# On the outward shift of the neighbours and density of states near the Fermi level of point defects in crystals that contain zirconium

The following table gathers calculated outward shift of the neighbours and density of states near the Fermi level for 10 point defects in crystals that contain zirconium. The calculations were performed in the unnamed plane-wave code at the r2SCAN+rVV10 level.

```
crystal    crystal structure                                                                                      defect  mean outward shift of neighbours (Å)  DOS within 0.4 eV of the Fermi level (states/eV per atom)
Zr4HfC2N3                R3m                                                  Zr vacancy (site 2 of 4), cell of 29 atoms                                 0.144                                                      0.199
ZrHf3C4                 Pmmm                                                  Hf vacancy (site 1 of 2), cell of 31 atoms                                 0.109                                                      0.240
ZrHfN2                P4/mmm  N vacancy (next to 4 Hf and 2 Zr), +1% biaxial strain in the (001) plane, cell of 31 atoms                                -0.017                                                      0.316
ZrTiNbN3                Imm2                                                         Zr-on-Nb antisite, cell of 30 atoms                                -0.003                                                      0.373
ZrMoSe4                P-6m2                                                         Zr-on-Mo antisite, cell of 24 atoms                                 0.088                                                      0.388
ZrTiN2                P4/mmm                                         N vacancy (next to 2 Ti and 4 Zr), cell of 31 atoms                                 0.033                                                      0.430
ZrMoTe4               P2_1/m                                                  Te vacancy (site 1 of 4), cell of 23 atoms                                 0.083                                                      0.445
ZrHfTi2W8               P3m1                            W-on-Ti antisite (next to 3 Ti, 12 W and 1 Zr), cell of 36 atoms                                -0.004                                                      0.510
Zr2V2SiGe               P4mm                                                                Ge vacancy, cell of 23 atoms                                -0.025                                                      0.659
ZrV2             cubic Laves                                                          V-on-Zr antisite, cell of 24 atoms                                -0.086                                                      1.802
```

The outward shift of the neighbours ranges from -0.086 Å for the V-on-Zr antisite in ZrV2 to 0.144 Å for the Zr vacancy in Zr4HfC2N3. In most cases, the crystal with the higher density of states near the Fermi level of a given pair is the one with the smaller outward shift of the neighbours. Compare the Te vacancy in ZrMoTe4 with the N vacancy in ZrHfN2: the density of states near the Fermi level is higher for the Te vacancy in ZrMoTe4 (0.445 states/eV per atom, against 0.316 states/eV per atom), whereas the outward shift of the neighbours is larger (0.083 Å, against -0.017 Å).